The table lists the maximum zone-centre phonon frequency without LO shift and Young's modulus of 10 crystals that contain germanium, calculated with PET-MAD-S 1.6 in UPET.

```
crystal              max. phonon at Γ, no LO shift (cm⁻¹)  Young's modulus (GPa)
Si2Ge3C7 (Cm)                                     1133.54                  173.8
Si4GeSnN8 (R3m)                                    922.07                  494.9
Si3Ge3N8 (R-3m)                                    912.80                  515.1
SiGe (P-3m1)                                       484.38                  123.2
Ti3NbSi2Ge2 (Pm)                                   420.69                  180.8
Si5Ge8Sn3 (Pmm2)                                   386.84                   96.3
Pt2SiGe (P2_1/m)                                   359.64                  131.8
NbVSiGe (Pmmm)                                     337.77                  152.6
Pd6SiGe2 (P-6)                                     311.01                  100.9
Cs2GeSnBr6 (P4/mmm)                                156.62                   29.4
```

Si3Ge3N8 has the highest Young's modulus in the table (515.1 GPa), and Cs2GeSnBr6 the lowest Young's modulus (29.4 GPa). In most cases, the maximum zone-centre phonon frequency without LO shift is higher where the Young's modulus is higher. Comparing Si3Ge3N8 with Si2Ge3C7 gives a counterexample. The Young's modulus of Si3Ge3N8 (515.1 GPa) exceeds that of Si2Ge3C7 (173.8 GPa), while the maximum zone-centre phonon frequency without LO shift of Si3Ge3N8 (912.80 cm⁻¹) is lower than that of Si2Ge3C7 (1133.54 cm⁻¹).